Crystals of space group Pm that contain arsenic, calculated Debye temperature and formation energy

This table holds calculated Debye temperature and formation energy for 7 crystals of space group Pm that contain arsenic. The method was r2SCAN, and the program was VASP 6.6.1.

| crystal | elastic Debye temperature (K) | formation energy (eV/atom) |
|---|---|---|
| GaAl3As4 | 384.79 | −0.5780 |
| Ga4AsP3 | 421.18 | −0.4880 |
| Al3GaSbAs3 | 352.94 | −0.4766 |
| Al2In2SbAs3 | 290.58 | −0.4162 |
| In4AsP3 | 287.30 | −0.3659 |
| Al2In2BiAs3 | 265.74 | −0.3465 |
| Ag6AsPSe8 | 164.19 | −0.1358 |

In most cases, where the formation energy is higher, the Debye temperature is lower. Compare Ga4AsP3 and GaAl3As4. Ga4AsP3 has the higher formation energy, −0.4880 eV/atom against −0.5780 eV/atom. Its Debye temperature, 421.18 K, is still higher than the 384.79 K of GaAl3As4. Group 1: the 3 crystals that contain gallium, mean formation energy −0.5142 eV/atom. Group 2: all others, mean formation energy −0.3161 eV/atom.